### Crystals that contain chromium compared by heat capacity at 300 K and elastic constant C12

Below are heat capacity at 300 K and elastic constant C12 of 7 crystals that contain chromium. None of the values is measured. They were computed in UPET with PET-OMAD-S. The formula determines the mean atomic mass. No calculation was involved.

| crystal | structure | isobaric heat capacity at 300 K (J/(K·mol of atoms)) | mean atomic mass (u) | C12 (GPa) |
|---|---|---|---|---|
| CaCrO4 | I4_1/amd | 18.6 | 26.0 | 23.93 |
| CrSi2 | P6_422 | 20.6 | 36.1 | 69.93 |
| CrSi2 | P6_222 | 20.6 | 36.1 | 70.05 |
| Cr3Si | Pm-3n | 21.3 | 46.0 | 126.32 |
| Cr3Sn | Pm-3n | 22.9 | 68.7 | 133.79 |
| VCr | CsCl type | 22.8 | 51.5 | 144.36 |
| CrB | I4_1/amd | 17.0 | 31.4 | 171.99 |

The highest heat capacity at 300 K belongs to Cr3Sn, at 22.9 J/(K·mol of atoms). The lowest belongs to CrB, at 17.0 J/(K·mol of atoms). The trend is positive. A higher mean atomic mass usually comes with a higher heat capacity at 300 K. CrB goes against this trend. Its mean atomic mass is higher than that of CaCrO4, 31.4 u against 26.0 u. Yet its heat capacity at 300 K is lower, 17.0 J/(K·mol of atoms) against 18.6 J/(K·mol of atoms).